For 16 crystals of three elements, the band gap, shear modulus, mean nearest-neighbour distance and formation energy were calculated with PW91, using SIESTA 5.4.2. The results are given in the table below.

```
crystal,structure,band gap (eV),shear modulus (GPa),mean nearest-neighbour distance (Å),formation energy (eV/atom)
YSc2N3,I4/mmm,0.0,134.1,2.23,-2.123
Sc2InN3,I4/mmm,0.6,123.4,2.23,-1.429
Sc2InN3,P-3m1,1.0,113.4,2.27,-1.397
RuWO4,Cmmm,0.0,103.0,1.97,-1.617
TiIrO4,Cmmm,0.0,96.0,1.99,-1.983
LiNbO3,R3c,3.3,41.9,1.94,-2.680
GaH2F,P4/mmm,0.0,39.0,1.80,-0.736
Al2CuAg,Imm2,0.0,37.4,2.67,-0.068
Li2InNi,F-43m,0.0,26.6,2.69,-0.184
CuAg5Sn2,Pmm2,0.0,24.3,2.92,0.032
KMgAs,P4/nmm,1.1,18.4,3.00,-0.775
Li2ZrTi,Imma,0.0,16.9,2.93,0.104
Li4Zr3Ti,I4mm,0.0,16.6,2.99,0.099
NaLiS,half-Heusler,3.1,14.3,2.70,-1.224
CaGa2Se4,I-4,2.3,13.1,2.53,-1.030
Mg2CdSb2,P-3m1,0.0,5.6,2.94,-0.208
```

The shear modulus ranges from 5.6 GPa for Mg2CdSb2 to 134.1 GPa for YSc2N3. In most cases, a higher shear modulus goes together with a smaller mean nearest-neighbour distance. Compare YSc2N3 and GaH2F: the shear modulus is higher for YSc2N3 (134.1 GPa as opposed to 39.0 GPa), yet the mean nearest-neighbour distance of YSc2N3 is larger, at 2.23 Å against 1.80 Å. Averaged over the 3 crystals that contain nitrogen, the shear modulus is 123.6 GPa, compared with 34.9 GPa for the rest.